For 10 crystals of space group Im-3m that contain tungsten, the lattice parameter a and density listed in the table are results of calculations carried out with MACE 0.3.16 at the MACE-MPA-0 level.

```
crystal  a (Å)  density (g/cm³)
Nb7W      6.59            9.668
TiW7      6.35           17.300
CoW7      6.29           17.964
W7Mo      6.34           17.982
Ta7W      6.59           16.801
Fe7W      5.79            9.843
TaW7      6.38           18.728
Nb3W5     6.45           14.829
WMo7      6.31           11.305
NbW7      6.38           17.609
```

W7Mo and WMo7 have nearly the same lattice parameter a, 6.34 Å and 6.31 Å, but clearly different densities, 17.982 g/cm³ and 11.305 g/cm³. The densities do not follow the lattice parameters a in any recognisable way across these crystals.